Using the unnamed code at the r2SCAN+rVV10 level, the mean nearest-neighbour distance and band gap were worked out for 12 crystals of space group R3m, as the table shows. The mean atomic mass in the table was not a result of the calculations. It followed directly from the chemical formula.

| crystal | mean atomic mass (u) | mean nearest-neighbour distance (Å) | band gap (eV) |
|---|---|---|---|
| GeSb2Te4 | 118 | 2.964 | 0.3 |
| ReTeS | 115 | 2.494 | 0.0 |
| SnSb2Te2Se2 | 111 | 2.903 | 0.2 |
| Mg2Cd3Te5 | 102 | 2.804 | 1.6 |
| CuAgPdSn | 99 | 2.653 | 0.0 |
| GeSb2Se4 | 90 | 2.766 | 0.3 |
| ZrTiPb2O6 | 65 | 2.055 | 3.0 |
| GeSb2S4 | 63 | 2.640 | 0.2 |
| AlGaAsP | 51 | 2.385 | 1.7 |
| Si3Ge | 39 | 2.362 | 0.7 |
| Si2GeC | 35 | 2.032 | 0.0 |
| BP | 21 | 1.849 | 1.0 |

Where the mean nearest-neighbour distance was larger, the mean atomic mass was usually higher too. Not every pair followed this tendency. GeSb2Se4 had the larger mean nearest-neighbour distance (2.766 Å against 2.494 Å for ReTeS), yet its mean atomic mass was lower: 90 u against 115 u.

Among these crystals, GeSb2Te4 had the largest mean nearest-neighbour distance, at 2.964 Å, and BP the smallest, at 1.849 Å. The series GeSb2S4 2.640 Å, GeSb2Se4 2.766 Å, GeSb2Te4 2.964 Å replaced one element by the next one down its group, and the mean nearest-neighbour distance rose with each step.